**Computed transverse speed of sound, bulk modulus and minimum optical phonon frequency for a set of crystals of space group P-3m1**

This table gives transverse speed of sound, bulk modulus and minimum optical phonon frequency for 8 crystals of space group P-3m1. The values are not measured. They were calculated with MACE-MPA-0, using MACE.

| crystal | transverse speed of sound (km/s) | bulk modulus (GPa) | min. optical phonon at Γ (cm⁻¹) |
|---|---|---|---|
| CdPb2Se3 | 1.54 | 48 | 41.8 |
| Lu3Sb2S | 2.15 | 71 | 59.1 |
| Sr3SO2 | 2.97 | 65 | 75.4 |
| TaW2MoN4 | 3.60 | 423 | 77.0 |
| TaVC | 3.22 | 270 | 78.7 |
| NbAlTe2 | 1.98 | 31 | 89.0 |
| NbCrMo2N4 | 4.56 | 385 | 114.7 |
| TiAl2Ru3 | 3.82 | 206 | 159.6 |

TiAl2Ru3 has the highest minimum optical phonon frequency, 159.6 cm⁻¹. CdPb2Se3 has the lowest, 41.8 cm⁻¹. Crystals with a higher minimum optical phonon frequency mostly have a higher transverse speed of sound as well. This is a tendency, not a strict rule. Compare NbAlTe2 and Sr3SO2. NbAlTe2 has the higher minimum optical phonon frequency, 89.0 cm⁻¹ against 75.4 cm⁻¹. Its transverse speed of sound, however, is lower: 1.98 km/s against 2.97 km/s.